Below are the outward shift of the neighbours, gap between filled and empty levels and maximum shift of a host atom of 11 sulfur vacancies. Each value was computed with LDA in SIESTA.

```
crystal,crystal structure,defect,mean outward shift of neighbours (Å),gap between filled and empty levels (eV),max. shift of a host atom (Å)
In2SeS,–,"S vacancy, sheet, cell of 35 atoms",-0.276,0.957,0.312
MgCd2S3,P3m1,"S vacancy (next to 1 Cd and 3 Mg), cell of 23 atoms",-0.248,1.728,0.782
WS2,P6_3/mmc,"S vacancy, cell of 23 atoms",-0.041,0.287,0.051
WSeS,Pm,"S vacancy (site 2 of 4), cell of 23 atoms",-0.059,0.560,0.093
Zn4SeS3,P3m1,"S vacancy (site 3 of 3), cell of 31 atoms",-0.337,0.922,0.818
In4Se3S,P3m1,"S vacancy, cell of 31 atoms",-0.249,0.437,0.249
Cd5Te2SeS2,R3m,"S vacancy (site 1 of 2), cell of 29 atoms",-0.238,0.257,0.757
Mo2TeSeS2,P3m1,"S vacancy (site 2 of 2), cell of 23 atoms",-0.007,0.000,0.078
Mo2SeS3,Pmn2_1,"S vacancy (site 2 of 3), cell of 23 atoms",-0.026,0.077,0.053
ZrSn3S8,C2/m,"S vacancy (site 1 of 4), cell of 23 atoms",0.017,0.000,0.568
CdZnS2,R3m,"S vacancy (next to 1 Cd and 3 Zn), cell of 27 atoms",-0.215,1.944,1.058
```

- As a rule, a larger gap between filled and empty levels goes with a smaller outward shift of the neighbours, though not in every case.
- The S vacancy in CdZnS2 and the S vacancy in Zn4SeS3 run against this tendency. Although the gap between filled and empty levels of the S vacancy in CdZnS2 is larger, 1.944 eV as against 0.922 eV, its outward shift of the neighbours (-0.215 Å) is larger than that of the S vacancy in Zn4SeS3 (-0.337 Å).
- In the same way, the outward shift of the neighbours of the S vacancy in WSeS (-0.059 Å) is larger than that of the S vacancy in Cd5Te2SeS2 (-0.238 Å), even though the S vacancy in WSeS has the larger gap between filled and empty levels of the two (0.560 eV and 0.257 eV respectively).
- Of the crystals in the table, 3 contain cadmium. Their mean outward shift of the neighbours is -0.234 Å, against -0.122 Å for the remaining crystals.
- The outward shift of the neighbours ranges from -0.337 Å for the S vacancy in Zn4SeS3 to 0.017 Å for the S vacancy in ZrSn3S8.